The table lists the Poisson's ratio, Young's modulus, density and bulk modulus of 17 crystals that contain molybdenum, calculated at the PET-MAD-S 1.6 level with UPET 0.3.1.

| crystal | Poisson's ratio | Young's modulus (GPa) | density (g/cm³) | bulk modulus (GPa) |
|---|---|---|---|---|
| Ta2Mo2CN (P2/m) | 0.36 | 224.3 | 12.4 | 261.92 |
| WMoO4 (P-42_1m) | 0.28 | 336.8 | 8.6 | 253.70 |
| Ti2TaMo3 (P4/mmm) | 0.39 | 103.9 | 9.6 | 163.78 |
| AlIrMo6 (P-4m2) | 0.27 | 273.5 | 10.8 | 197.21 |
| NbMoN2 (Pnnm) | 0.23 | 470.1 | 8.6 | 295.31 |
| Zr2Mo3N5 (P-6m2) | 0.28 | 334.2 | 8.2 | 247.74 |
| WMoC (P2_1/c) | 0.33 | 305.4 | 13.0 | 296.47 |
| MoO3 (P6/mmm) | 0.23 | 260.7 | 4.0 | 163.08 |
| NbMo (CsCl type) | 0.32 | 161.0 | 9.3 | 150.88 |
| W2MoC3 (R32) | 0.22 | 514.2 | 13.2 | 306.69 |
| HfCdMoO6 (P312) | 0.34 | 122.7 | 7.0 | 125.97 |
| IrMoO5 (Pmma) | 0.37 | 161.9 | 7.6 | 210.20 |
| TaMo (CsCl type) | 0.32 | 201.1 | 13.7 | 182.94 |
| AlPtMo6 (P-4m2) | 0.27 | 291.4 | 10.8 | 209.81 |
| Ti2WMoSi4Ge4 (C2) | 0.20 | 280.3 | 7.5 | 154.73 |
| AlMo6Sn (Pm-3) | 0.25 | 292.8 | 9.4 | 191.64 |
| WMoB4 (P-6m2) | 0.20 | 467.3 | 9.8 | 262.36 |

- Averaged over the 3 crystals that contain tantalum, the Poisson's ratio is 0.36. The other crystals average 0.27.
- With some exceptions, the crystals with a higher Poisson's ratio show a lower Young's modulus.
- This tendency is not without exceptions. Although WMoO4 has the higher Poisson's ratio (0.28 against 0.23 for MoO3), its Young's modulus of 336.8 GPa is higher than that of MoO3, 260.7 GPa.
- Another deviation is found for Zr2Mo3N5 relative to Ti2WMoSi4Ge4. Despite a higher Poisson's ratio (0.28 versus 0.20), Zr2Mo3N5 has a Young's modulus of 334.2 GPa, which is higher than the 280.3 GPa obtained for Ti2WMoSi4Ge4.